Below you'll find effective electron masses for 6 crystals that contain indium. These are calculated values. I used Quantum ESPRESSO with PBE+D3. All crystal structures come from an earlier relaxation with PBE+D3(BJ). The mean atomic mass isn't a calculated result. It follows from the formula.

```
crystal          electron mass (mₑ)  mean atomic mass (u)
GaInS2 (P6_3mc)               0.164                 62.17
GaInS2 (R3m)                  0.159                 62.17
In2SeS (R3m)                  0.108                 85.17
In2SeS (P-6m2)                0.102                 85.17
In4Se3S (P3m1)                0.083                 91.03
GaInSe2 (R3m)                 0.072                 85.62
```

The effective electron mass ranges from 0.072 mₑ for GaInSe2 to 0.164 mₑ for GaInS2 (P6_3mc). There is a rough inverse trend. A higher mean atomic mass mostly comes with a smaller effective electron mass. It doesn't hold for every pair. In4Se3S has a mean atomic mass of 91.03 u and GaInSe2 one of 85.62 u. Still, the effective electron mass of In4Se3S (0.083 mₑ) is larger than that of GaInSe2 (0.072 mₑ). The 3 crystals that contain gallium have a mean effective electron mass of 0.132 mₑ. The others average 0.098 mₑ.